**Comparison of maximum gap near the Fermi level and distance to the site's neighbours across point defects in crystals that contain sulfur**

Below are the maximum gap near the Fermi level and distance to the site's neighbours of 14 point defects in crystals that contain sulfur. Every value was computed with PBE+D3(BJ) using VASP 6.6.1.

| crystal | crystal structure | defect | max. gap near the Fermi level (eV) | mean distance to neighbours (Å) |
|---|---|---|---|---|
| HfS2 | CdI2 type | Br-doped, cell of 27 atoms | 1.02 | 2.78 |
| Mo2Se3S | P3m1 | I-doped, cell of 36 atoms | 0.46 | 2.77 |
| WMoS4 | P-6m2 | P-doped, cell of 24 atoms | 0.45 | 2.42 |
| MoS2 | P6_3/mmc | Ta-doped, cell of 24 atoms | 0.56 | 2.43 |
| MoTeS | P6_3mc | Sb-doped, cell of 24 atoms | 0.21 | 2.82 |
| HgS | P3_221 | Cl-doped, cell of 24 atoms | 0.75 | 2.67 |
| MoSeS | R3m | 8.33% Cl | 0.61 | 2.48 |
| ZrHf3S8 | C2/m | 6.25% Br | 0.71 | 2.76 |
| PtSnS4 | P2/m | Nb-doped, cell of 24 atoms | 0.36 | 2.50 |
| In2SeS | P-6m2 | 25% Cd | 0.44 | 2.55 |
| ZrS2 | CdI2 type | Ga-doped, cell of 27 atoms | 0.32 | 2.50 |
| Mo2TeS3 | Imm2 | Re-doped, cell of 24 atoms | 0.55 | 2.59 |
| ZrHfSeS3 | P3m1 | P-doped, cell of 24 atoms | 0.35 | 2.57 |
| W2Mo2Se3S5 | P3m1 | 11.1% I | 0.41 | 2.77 |

Sb-doped MoTeS has the largest distance to the site's neighbours in the table, at 2.82 Å, while P-doped WMoS4 has the smallest distance to the site's neighbours, at 2.42 Å. There is no clear trend linking the maximum gap near the Fermi level to the distance to the site's neighbours in this set.